The table lists the density and volume per atom of 13 crystals that contain zinc, which I calculated with Stillinger-Weber in LAMMPS. I list the mean atomic mass for reference. It comes from the formula, not from the calculations.

```
crystal,mean atomic mass (u),density (g/cm³),volume per atom (Å³)
ZnCd5Te6 (R3),116,5.844,32.98
HgZnTe2 (I-42d),130,6.995,30.93
ZnTe (P6_3mc),96,5.643,28.39
ZnHg2TeS2 (Imm2),110,7.008,26.00
ZnCd3Se3S (Amm2),84,5.446,25.60
Zn3CdSe4 (Pmm2),78,5.417,23.93
Zn2CdHgSe2S2 (Pm),83,5.815,23.77
Zn3Cd2Se2S3 (Cm),68,4.877,22.99
Zn5TeSeS3 (R3m),63,4.661,22.43
Zn5TeSeS3 (C222_1),63,4.726,22.13
Zn5Cd2SeS6 (R3m),59,4.541,21.50
Zn2SeS (F-43m),60,4.682,21.44
Zn3HgS4 (P-43m),66,5.150,21.16
```

- Of all entries, ZnHg2TeS2 shows the highest density, at 7.008 g/cm³, while the lowest density belongs to Zn5Cd2SeS6, at 4.541 g/cm³.
- As a tendency, I see a higher density in the crystals whose mean atomic mass is higher.
- One exception is ZnCd5Te6: its mean atomic mass is higher than that of ZnHg2TeS2 (116 u against 110 u), yet its density is lower (5.844 g/cm³ against 7.008 g/cm³).
- Since density is the mean atomic mass divided by the volume per atom, ZnCd5Te6 can be less dense than ZnHg2TeS2 despite its heavier atoms. Each atom takes up 32.98 Å³, against 26.00 Å³.